This table holds calculated Young's modulus, longitudinal speed of sound and transverse speed of sound for 8 crystals that contain germanium. The method is MACE-MPA-0, the program MACE 0.3.16.

```
crystal     structure  Young's modulus (GPa)  longitudinal speed of sound (km/s)  transverse speed of sound (km/s)
SiGePb2O8          Pm                    193                                 5.8                               3.1
SrScFe4Ge4       C2/m                    101                                 4.4                               2.5
Hf2SiGeO8        Cmmm                    293                                 6.9                               3.9
CdRe3Ge2       P6/mmm                    149                                 4.3                               2.1
SrGe2PbO6        R-3m                    246                                 6.2                               3.6
Si3Ge3N8         R-3m                    483                                 9.9                               6.2
MnCoRhGe        F-43m                    147                                 5.5                               2.4
GeC3            P-4m2                    376                                 9.0                               5.5
```

A higher longitudinal speed of sound tends to go with a higher Young's modulus. Compare SrScFe4Ge4 with CdRe3Ge2: longitudinal speed of sound 4.4 km/s against 4.3 km/s, Young's modulus 101 GPa against 149 GPa. The longitudinal speed of sound of SrScFe4Ge4 is higher, and still its Young's modulus is lower. The Young's modulus ranges from 101 GPa for SrScFe4Ge4 to 483 GPa for Si3Ge3N8.